Minimum direct gap and lattice parameter a of crystals of space group P4/nmm that contain selenium

Below are 6 crystals of space group P4/nmm that contain selenium. For each, minimum direct gap and lattice parameter a were computed with rev-vdW-DF2 in VASP.

```
crystal  minimum direct gap (eV)   a (Å)
CsLiSe                      2.34  4.6588
NaAgSe                      0.22  4.6369
RbLiSe                      2.38  4.5883
Pb2TeSe                     0.41  4.4918
KLiSe                       2.57  4.4840
ZnSe                        1.53  4.0958
```

CsLiSe has the largest lattice parameter a in the table, 4.6588 Å. ZnSe has the smallest lattice parameter a, 4.0958 Å. In this table the minimum direct gap neither rises nor falls with the lattice parameter a in any clear way. Replacing one element by the next in its group gives KLiSe 4.4840 Å, RbLiSe 4.5883 Å, CsLiSe 4.6588 Å. The lattice parameter a increases each time. Compare CsLiSe (lattice parameter a 4.6588 Å, minimum direct gap 2.34 eV) with NaAgSe (lattice parameter a 4.6369 Å, minimum direct gap 0.22 eV). The lattice parameter a is nearly equal, the minimum direct gap is not.